Crystals that contain zinc: densities of states near the Fermi level

I calculated the densities of states near the Fermi level of 8 crystals that contain zinc with r2SCAN, running GPAW 26.7.0, and set out the values in the table below. The crystal structures used here had previously been relaxed with PBEsol. The mean atomic mass in the table is not a result of the calculations. It follows directly from the chemical formula.

```
crystal            mean atomic mass (u)  DOS within 0.2 eV of the Fermi level (states/eV per atom)
ZnCrFeCo (F-43m)                   58.0                                                       0.69
ZnCu (CsCl type)                   64.5                                                       0.23
Zn3Pt3Sn2 (P-6m2)                 127.3                                                       0.32
LiZn (Fd-3m)                       36.2                                                       0.29
Zn2HgPb (F-43m)                   134.6                                                       0.39
Ca2MgZnPd (Imm2)                   55.3                                                       0.55
LuZnSn (Ima2)                     119.7                                                       0.50
Sc3ZnC (Pm-3m)                     42.5                                                       1.18
```

No crystal in the table exceeds Sc3ZnC in density of states near the Fermi level (1.18 states/eV per atom), and none falls below ZnCu (0.23 states/eV per atom). The density of states near the Fermi level gives little indication of the mean atomic mass here. The two do not appear to be related in any clear way.